For 8 crystals with the rock-salt structure, the table gives the mean nearest-neighbour distance and density. These values come from calculations with r2SCAN-L, carried out in VASP.

```
crystal  mean nearest-neighbour distance (Å)  density (g/cm³)
YSb                                    3.097              5.9
PbS                                    2.990              7.4
PdTe                                   2.800              8.9
AlS                                    2.575              2.9
ZnS                                    2.539              4.9
CaO                                    2.397              3.4
ZnO                                    2.149              6.8
CuO                                    2.107              7.1
```

Knowing the mean nearest-neighbour distance of a crystal in this table tells us little about its density. No crystal in the table exceeds YSb in mean nearest-neighbour distance, which reaches 3.097 Å there, and none falls below CuO, at 2.107 Å.